Maximum shift of a host atom, outward shift of the neighbours and maximum gap near the Fermi level of point defects in crystals that contain oxygen

The table below lists the maximum shift of a host atom, outward shift of the neighbours and maximum gap near the Fermi level of 9 point defects in crystals that contain oxygen, all calculated with PBEsol in Quantum ESPRESSO 7.5.

| crystal | crystal structure | defect | max. shift of a host atom (Å) | mean outward shift of neighbours (Å) | max. gap near the Fermi level (eV) |
|---|---|---|---|---|---|
| Cs2PbO3 | Cmcm | O vacancy (3-fold site), cell of 35 atoms | 0.45 | -0.223 | 1.450 |
| MgZnO2 | R-3m | O vacancy, −3% biaxial strain in the (0001) plane, cell of 27 atoms | 0.23 | -0.078 | 2.683 |
| Y2VGaO7 | Cm | O vacancy (site 1 of 5), cell of 32 atoms | 0.27 | -0.004 | 2.349 |
| ZrHf3O8 | P-4m2 | Zr-on-Hf antisite (site 2 of 2), cell of 48 atoms | 0.01 | 0.006 | 4.349 |
| Y2O3 | P-3m1 | O vacancy (4-fold site), cell of 29 atoms | 0.06 | 0.006 | 2.838 |
| BaSr2Ti3O9 | P-3m1 | Sr vacancy, cell of 29 atoms | 0.13 | 0.036 | 1.980 |
| Ca6SeSO4 | P-3m1 | O vacancy (site 2 of 2), cell of 35 atoms | 0.10 | 0.103 | 0.509 |
| BaTiO3 | R3m | Ti vacancy, cell of 34 atoms | 0.28 | 0.218 | 2.503 |
| LaGaO3 | R-3c | La-on-Ga antisite, cell of 30 atoms | 0.69 | 0.224 | 3.730 |

Sorted from the largest maximum gap near the Fermi level to the smallest maximum gap near the Fermi level, the list starts with the Zr-on-Hf antisite in ZrHf3O8 at 4.349 eV and ends with the O vacancy in Ca6SeSO4 at 0.509 eV. For this set of crystals there is no obvious connection between the outward shift of the neighbours and the maximum gap near the Fermi level.